**Crystals of space group Amm2: minimum direct gaps**

For 7 crystals of space group Amm2 we calculated minimum direct gaps with LAK, using VASP, and collected the results in the table. Before these calculations, the structures were relaxed with r2SCAN. Unlike the other columns, the mean atomic mass comes from the formula and was not calculated.

| crystal | minimum direct gap (eV) | mean atomic mass (u) |
|---|---|---|
| Si6GeSn | 0.948 | 45 |
| Si7Ge | 1.249 | 34 |
| Zr2HfTiO8 | 3.389 | 45 |
| NaScHf2O6 | 4.217 | 52 |
| KScHf2O6 | 4.234 | 54 |
| RbScHf2O6 | 4.252 | 58 |
| CsScHf2O6 | 4.302 | 63 |

- No crystal here exceeds the minimum direct gap of CsScHf2O6, which is 4.302 eV, and none falls below that of Si6GeSn, which is 0.948 eV.
- In most pairs, the crystal with the higher mean atomic mass also has the larger minimum direct gap.
- Si6GeSn and Si7Ge go against this. The mean atomic mass is 45 u for Si6GeSn and 34 u for Si7Ge, while the minimum direct gap is 0.948 eV for Si6GeSn and 1.249 eV for Si7Ge, so Si6GeSn has the smaller minimum direct gap despite its higher mean atomic mass.
- Replacing one element by its heavier group neighbours, as in NaScHf2O6 4.217 eV, KScHf2O6 4.234 eV, RbScHf2O6 4.252 eV, CsScHf2O6 4.302 eV, increases the minimum direct gap each time.
- The 4 crystals that contain scandium have a mean minimum direct gap of 4.251 eV. The others average 1.862 eV.